# Crystals of space group P3m1: maximum zone-centre phonon frequency without LO shift, shear modulus and mean nearest-neighbour distance

Listed: maximum zone-centre phonon frequency without LO shift, shear modulus and mean nearest-neighbour distance of 11 crystals of space group P3m1. All values were calculated with SevenNet-l3i5 in SevenNet.

```
crystal	max. phonon at Γ, no LO shift (cm⁻¹)	shear modulus (GPa)	mean nearest-neighbour distance (Å)
Si7PbC8	893.6	106.5	1.9181
TiNbCo8W2	392.6	76.2	2.4521
Al3AsP2	414.4	37.9	2.3910
MnCoRu2Ge2	247.0	35.9	2.4870
AlGa3In2P6	394.1	35.7	2.4095
Al2InAs3	340.0	28.2	2.5171
Si3GeSn2	411.9	27.4	2.4946
MgHgO2	516.5	27.1	2.0702
CoNiRuSi6	406.5	21.9	2.3163
In3SbAs2	193.7	17.3	2.7104
HgPbTe2	119.6	3.4	2.9641
```

A tendency is seen for the maximum zone-centre phonon frequency without LO shift to be lower in crystals whose mean nearest-neighbour distance is larger. Si3GeSn2 and TiNbCo8W2 run against this. Si3GeSn2 has the larger mean nearest-neighbour distance (2.4946 Å against 2.4521 Å), but its maximum zone-centre phonon frequency without LO shift, 411.9 cm⁻¹, is higher than the 392.6 cm⁻¹ of TiNbCo8W2. The maximum zone-centre phonon frequency without LO shift of Si7PbC8, 893.6 cm⁻¹, is the highest maximum zone-centre phonon frequency without LO shift in the table. At the other end stands HgPbTe2 with 119.6 cm⁻¹.